# Calculated defect formation energy and maximum shift of a host atom of carbon interstitials

Calculations with PBE, carried out in VASP, provided the defect formation energy and maximum shift of a host atom of the 15 carbon interstitials given in the table.

\begin{tabular}{lrrrr}
\hline
crystal & crystal structure & defect & defect formation energy (eV) & max. shift of a host atom (Å) \\
\hline
Si3SnC4 & R3m & C interstitial, cell of 33 atoms & 5.30 & 0.487 \\
HfTi2CN2 & P3m1 & C interstitial, cell of 25 atoms & 5.23 & 0.674 \\
MnB2 & P6/mmm & C interstitial, cell of 25 atoms & 5.15 & 0.355 \\
HfWN2 & P-6m2 & C interstitial, cell of 37 atoms & 3.88 & 0.828 \\
YB6 & Pm-3m & C interstitial, cell of 29 atoms & 3.23 & 0.418 \\
Ir2RuWO8 & Cmmm & C interstitial, cell of 25 atoms & 2.75 & 0.870 \\
Ir & fcc & C interstitial, cell of 28 atoms & 2.65 & 0.111 \\
BaPtP & P2\_13 & C interstitial, cell of 25 atoms & 2.55 & 0.636 \\
LiC & Immm & C interstitial, cell of 33 atoms & 1.89 & 0.999 \\
ZrAl2 & P6\_3/mmc & C interstitial, cell of 37 atoms & 1.78 & 0.307 \\
Al3Ag & P4/mmm & C interstitial, −1\% biaxial strain in the (001) plane, cell of 33 atoms & 1.48 & 0.301 \\
KCuH3 & I4/mcm & C interstitial, cell of 31 atoms & 1.27 & 1.567 \\
TiAl2 & I4\_1/amd & C interstitial, cell of 25 atoms & 0.19 & 0.102 \\
Si7C & P-43m & C interstitial, cell of 33 atoms & 0.13 & 1.109 \\
Zr3O & P6\_322 & C interstitial, cell of 25 atoms & -1.71 & 0.048 \\
\hline
\end{tabular}

For the crystals in the table, the defect formation energy gives no clear indication of the maximum shift of a host atom.